# Sheets that contain selenium: minimum direct gap, ionisation energy and electron affinity

Below are the minimum direct gap, ionisation energy and electron affinity of 8 sheets that contain selenium, as calculated using PBEsol+D3(BJ) in GPAW. Before these calculations, all structures had been relaxed using PBE+D3(BJ).

```json
[
  {"crystal": "Ga3Te2Se", "form": "2 layers", "minimum direct gap (eV)": 1.3, "ionisation energy (eV)": 5.1, "electron affinity (eV)": 3.827},
  {"crystal": "Sb2Se3", "form": "2 layers", "minimum direct gap (eV)": 0.3, "ionisation energy (eV)": 5.2, "electron affinity (eV)": 5.008},
  {"crystal": "Bi2TeSe2", "form": "2 layers", "minimum direct gap (eV)": 0.7, "ionisation energy (eV)": 5.3, "electron affinity (eV)": 4.650},
  {"crystal": "GeAsSe", "form": "2 layers", "minimum direct gap (eV)": 1.7, "ionisation energy (eV)": 5.4, "electron affinity (eV)": 3.767},
  {"crystal": "InSe", "form": "turned 180°, Se over Se", "minimum direct gap (eV)": 1.2, "ionisation energy (eV)": 5.6, "electron affinity (eV)": 4.418},
  {"crystal": "Sb4Se3S3", "form": "single layer", "minimum direct gap (eV)": 0.8, "ionisation energy (eV)": 5.6, "electron affinity (eV)": 5.047},
  {"crystal": "GeSn2Se6", "form": "single layer", "minimum direct gap (eV)": 0.3, "ionisation energy (eV)": 5.8, "electron affinity (eV)": 5.501},
  {"crystal": "SnSe2", "form": "3 layers", "minimum direct gap (eV)": 0.9, "ionisation energy (eV)": 5.9, "electron affinity (eV)": 5.338}
]
```

On the whole, crystals with a larger electron affinity have a smaller minimum direct gap. Compare SnSe2 with Sb2Se3: electron affinity 5.338 eV against 5.008 eV, minimum direct gap 0.9 eV against 0.3 eV. Here the larger electron affinity comes with a larger minimum direct gap, contrary to the tendency. The largest electron affinity belongs to GeSn2Se6 (5.501 eV) and the smallest to GeAsSe (3.767 eV).